## Maximum shift of a host atom, outward shift of the neighbours and defect formation energy across point defects in crystals that contain germanium

All values in the following table come from MACE-MPA-0 calculations in MACE 0.3.16 and give the maximum shift of a host atom, outward shift of the neighbours and defect formation energy of 10 point defects in crystals that contain germanium.

| crystal | crystal structure | defect | max. shift of a host atom (Å) | mean outward shift of neighbours (Å) | defect formation energy (eV) |
|---|---|---|---|---|---|
| Si2GeN4 | I-42d | Si-on-Ge antisite, cell of 28 atoms | 0.1 | -0.089 | -2.302 |
| Cs2TiGe3O9 | P6_3/m | O vacancy (next to 2 Ge), cell of 29 atoms | 0.4 | -0.278 | 4.383 |
| GeH | – | H vacancy, sheet, cell of 35 atoms | 0.7 | -0.667 | 0.631 |
| Si3Ge3N8 | R3 | Ge-on-Si antisite, cell of 28 atoms | 0.1 | 0.094 | 2.260 |
| Ge7Te6Se | R3 | Ge-on-Te antisite (site 1 of 2), cell of 28 atoms | 0.3 | -0.227 | 1.196 |
| Si4Ge3C | Amm2 | C vacancy, cell of 31 atoms | 0.3 | -0.052 | 0.792 |
| Mg4SiGeO8 | Ima2 | O vacancy (site 5 of 6), cell of 27 atoms | 0.1 | 0.026 | 6.893 |
| Si8Ge3Sn | P3m1 | Ge vacancy (site 1 of 3), cell of 35 atoms | 0.3 | -0.266 | 2.601 |
| SiGe6Sn | P3m1 | Ge-on-Sn antisite, cell of 32 atoms | 0.1 | -0.120 | -0.185 |
| Ge2SiN4 | R3m | Si vacancy (6-fold site), cell of 27 atoms | 0.2 | 0.199 | 8.894 |

On the whole, the maximum shift of a host atom runs against the outward shift of the neighbours: where the outward shift of the neighbours is larger, the maximum shift of a host atom tends to be smaller. The tendency does not hold for the Si vacancy in Ge2SiN4 and the Si-on-Ge antisite in Si2GeN4. Although the outward shift of the neighbours of the Si vacancy in Ge2SiN4 is larger (0.199 Å against -0.089 Å), its maximum shift of a host atom is larger than that of the Si-on-Ge antisite in Si2GeN4 (0.2 Å against 0.1 Å). The same happens with the C vacancy in Si4Ge3C and the Ge-on-Sn antisite in SiGe6Sn: although the outward shift of the neighbours of the C vacancy in Si4Ge3C is larger (-0.052 Å compared with -0.120 Å), the maximum shift of a host atom of the C vacancy in Si4Ge3C is larger, at 0.3 Å against 0.1 Å for the Ge-on-Sn antisite in SiGe6Sn. The outward shift of the neighbours ranges from -0.667 Å for the H vacancy in GeH up to 0.199 Å for the Si vacancy in Ge2SiN4. Averaged over the 7 crystals that contain silicon, the outward shift of the neighbours is -0.030 Å, compared with -0.391 Å for the rest.

These energies describe neutral defects, where atoms are exchanged with the pure elements.